Computed volume per atom, Young's modulus and longitudinal speed of sound for crystals of three elements

For 10 crystals of three elements I computed the volume per atom, Young's modulus and longitudinal speed of sound with MACE-MPA-0. The calculations were carried out in MACE, and the table summarizes the results.

```
crystal     structure  volume per atom (Å³)  Young's modulus (GPa)  longitudinal speed of sound (km/s)
PrMgCd2       Heusler                  25.0                   59.6                                 3.5
V2ZnAl5          Cmmm                  14.2                  176.1                                 6.9
Hf3NbO8         Pm-3m                  10.8                  276.6                                 6.5
LiAgTe   half-Heusler                  24.3                   35.4                                 3.1
CoNiCu             C2                  11.3                  213.4                                 5.7
HfTi2N3          P2/m                  10.4                  361.2                                 7.3
HfTaSi           Fmmm                  17.3                  226.1                                 4.9
Nb6CN2          P-3m1                  13.8                  209.2                                 6.6
ScAlO3           P3m1                  11.7                  129.5                                 6.8
GaFe2Si         P-6m2                  14.0                  191.3                                 6.2
```

In this set, the volume per atom is largest for PrMgCd2 and smallest for HfTi2N3, at 25.0 Å³ and 10.4 Å³ respectively. Crystals with a higher Young's modulus tend to have a smaller volume per atom, although the trend is not strict. This does not hold for HfTaSi and ScAlO3. Although HfTaSi has the higher Young's modulus (226.1 GPa against 129.5 GPa), its volume per atom (17.3 Å³) is larger than that of ScAlO3 (11.7 Å³).